# Minimum direct gaps of crystals of three elements

Here are 10 crystals of three elements together with their minimum direct gaps. These values are calculated, not measured: the method is PW91+SOC, and the program is VASP. A relaxation with PBEsol provided the crystal structures for these calculations. Note the difference in kind here: the mean atomic mass comes from the formula alone, not from the calculations.

| crystal | structure | mean atomic mass (u) | minimum direct gap (eV) |
|---|---|---|---|
| Al2SbAs | P-4m2 | 63 | 0.56 |
| ScInN2 | P3m1 | 47 | 1.50 |
| PbTiO3 | cubic perovskite | 61 | 1.53 |
| HfGeO3 | cubic perovskite | 60 | 1.81 |
| PbZrO3 | cubic perovskite | 69 | 2.19 |
| HfPbO3 | cubic perovskite | 87 | 2.22 |
| ScGaN2 | P3m1 | 36 | 2.33 |
| SnPbO3 | cubic perovskite | 75 | 2.54 |
| ScAlN2 | P3m1 | 25 | 3.30 |
| SrHfO3 | cubic perovskite | 63 | 3.86 |

Plotting minimum direct gap against mean atomic mass for this table would show a scatter without a clear trend. If we sort by minimum direct gap, SrHfO3 comes out on top with 3.86 eV and Al2SbAs ends up last with 0.56 eV. In the sequence ScAlN2 3.30 eV, ScGaN2 2.33 eV, ScInN2 1.50 eV, only one element is replaced by the next one down its group, and each step lowers the minimum direct gap.